### Calculated ionisation energy, minimum direct gap, surface energy and mean nearest-neighbour distance of films that contain aluminium

The table below lists the ionisation energy, minimum direct gap, surface energy and mean nearest-neighbour distance of 9 films that contain aluminium, all of which were calculated with LDA in CP2K 2026.2.

```
crystal	crystal structure	film	ionisation energy (eV)	minimum direct gap (eV)	surface energy (J/m²)	mean nearest-neighbour distance (Å)
AlIn2SbP2(010)	Imm2	8.6 Å	4.8	0.7	0.7	2.50
AlGaB2N4(11-20)	P3m1	4.3 Å	5.2	1.5	1.6	1.57
AlGa4Sb5(100)	Imm2	4.3 Å	5.0	1.2	0.6	2.58
AlGaSbAs(11-20)	P3m1	4.1 Å	5.5	1.6	0.6	2.43
Al2PN(11-20)	P3m1	5.2 Å	5.5	1.6	0.9	1.95
AlGaCu2O4(10-10)	P-3m1	10.1 Å	5.3	1.4	1.1	1.85
AlN(110)	zinc blende	7.8 Å	5.7	2.6	2.6	1.82
VAlO4(100)	I-4m2	3.7 Å	8.0	3.0	0.6	1.74
AlP(10-10)	wurtzite	6.7 Å	5.9	2.2	1.0	2.29
```

The calculated minimum direct gap reaches its largest value for VAlO4(100), namely 3.0 eV, and its smallest for AlIn2SbP2(010), namely 0.7 eV. Crystals with a larger minimum direct gap tend to have a higher ionisation energy as well, although the trend is not strict. One pair that departs from this trend is AlGaB2N4(11-20) and AlGaCu2O4(10-10). Although the minimum direct gap of AlGaB2N4(11-20) is larger (1.5 eV compared with 1.4 eV), its ionisation energy of 5.2 eV is lower than the 5.3 eV found for AlGaCu2O4(10-10). If only the 3 crystals that contain antimony are considered, the average minimum direct gap is 1.2 eV, whereas the other crystals give an average of 2.0 eV.